## Effective electron mass, density and volume per atom for crystals that contain selenium

The table lists the effective electron mass, density and volume per atom of 11 crystals that contain selenium, calculated with PW91 in VASP. Mean atomic masses come directly from the formulas, not from the calculations.

| crystal | mean atomic mass (u) | electron mass (mₑ) | density (g/cm³) | volume per atom (Å³) |
|---|---|---|---|---|
| Li2TaNbSe6 (R3) | 76.2 | 0.37 | 5.63 | 22.5 |
| SrAl2B2Se7 (R32) | 59.7 | 0.73 | 3.11 | 31.9 |
| MgZnSe2 (R-3m) | 61.9 | 0.21 | 5.10 | 20.2 |
| Li2Se (antifluorite) | 31.0 | 0.38 | 2.83 | 18.1 |
| Zn3TeSeS (P3m1) | 72.5 | 0.09 | 4.95 | 24.3 |
| ZnSe (zinc blende) | 72.2 | 0.09 | 5.09 | 23.6 |
| Zn6Te2Se3S (P3m1) | 76.4 | 0.08 | 5.09 | 24.9 |
| PbSe (rock salt) | 143.1 | 0.13 | 7.95 | 29.9 |
| CdSe (zinc blende) | 95.7 | 0.05 | 5.34 | 29.8 |
| Mg2Zn4Se5S (P3m1) | 61.4 | 0.14 | 4.24 | 24.0 |
| KIn2AgSe4 (I-4) | 86.6 | 0.12 | 4.47 | 32.1 |

Crystals with a larger effective electron mass mostly have a lower mean atomic mass. An exception appears with PbSe, whose effective electron mass of 0.13 mₑ exceeds that of Zn6Te2Se3S (0.08 mₑ). Its mean atomic mass, 143.1 u, is nevertheless higher than that of Zn6Te2Se3S, 76.4 u. A further case is Li2TaNbSe6 against ZnSe: effective electron mass of 0.37 mₑ for Li2TaNbSe6 and 0.09 mₑ for ZnSe, so Li2TaNbSe6 has the larger effective electron mass, whereas the mean atomic mass of Li2TaNbSe6 is higher (76.2 u against 72.2 u).

These calculations say nothing about whether each crystal can be made. Some of them have never been more than hypothetical.